Using PBE+D3(BJ) in Quantum ESPRESSO 7.5, we calculated the volume per atom, density and formation energy of 11 crystals that contain sulfur, and the results are collected in the table below. The mean atomic mass in the table is not a calculated result, but follows directly from each formula.

\begin{tabular}{lrrrrr}
\hline
crystal & structure & volume per atom (Å³) & density (g/cm³) & formation energy (eV/atom) & mean atomic mass (u) \\
\hline
Bi2Sb2Te2Se3S & Pm & 28.3 & 6.949 & -0.301 & 118.6 \\
Bi2SI2O & P-4m2 & 26.6 & 7.485 & -0.739 & 120.0 \\
InS & R3m & 26.1 & 4.676 & -0.589 & 73.4 \\
In2TeSeS & R3m & 25.6 & 6.075 & -0.418 & 93.7 \\
Na4SrS2F2 & P4/mmm & 25.5 & 2.041 & -1.841 & 31.3 \\
Sn2TeSeS2 & P3m1 & 25.2 & 5.580 & -0.349 & 84.7 \\
BaBiS2F & P4/nmm & 24.5 & 5.820 & -1.883 & 85.9 \\
BiSb3S6 & R3m & 24.0 & 5.298 & -0.374 & 76.7 \\
BiS2 & C2/m & 23.2 & 6.529 & -0.442 & 91.0 \\
GeS2 & P4\_2/nmc & 21.9 & 3.450 & -0.406 & 45.6 \\
Li2Ag4S3 & P-3m1 & 17.2 & 5.800 & -0.334 & 60.2 \\
\hline
\end{tabular}

As a loose trend, the mean atomic mass is higher in those crystals whose density is higher. The trend is not without exceptions. The density of Li2Ag4S3 is higher than that of BiSb3S6, 5.800 g/cm³ compared with 5.298 g/cm³, but the mean atomic mass of Li2Ag4S3 is lower: 60.2 u against 76.7 u. Because density is the mean atomic mass divided by the volume per atom, a looser packing can cancel out heavier atoms. That is what happens with BiSb3S6: its volume per atom is 24.0 Å³, against 17.2 Å³ for Li2Ag4S3, so it is the less dense crystal. For density, Bi2SI2O sits at the upper end of the table with 7.485 g/cm³ and Na4SrS2F2 at the lower end with 2.041 g/cm³.